The minimum direct gap, ionisation energy and electron affinity of 6 films with (010) faces are listed in the table below. All values were calculated with PW91 in PySCF 2.15.1. Prior to these calculations, the structures were relaxed with PBEsol.

| crystal | crystal structure | film | minimum direct gap (eV) | ionisation energy (eV) | electron affinity (eV) |
|---|---|---|---|---|---|
| Al6Sb3As2P(010) | Cm | 18.7 Å | 1.0 | 4.8 | 4.271 |
| TiGeO4(010) | Cmmm | 9.6 Å | 0.7 | 7.5 | 6.795 |
| InTe(010) | C2/m | 8.8 Å | 0.7 | 4.6 | 4.065 |
| AlIn2SbP2(010) | Imm2 | 8.5 Å | 0.7 | 4.7 | 4.132 |
| Al3AsP2(010) | Imm2 | 5.9 Å | 0.6 | 5.4 | 5.191 |
| GeSnTeSe(010) | R3m | 8.4 Å | 0.7 | 4.7 | 4.133 |

The ionisation energy is highest for TiGeO4(010) (7.5 eV) and lowest for InTe(010) (4.6 eV). A broad positive relation between electron affinity and ionisation energy is seen: the crystals with a larger electron affinity mostly show a higher ionisation energy.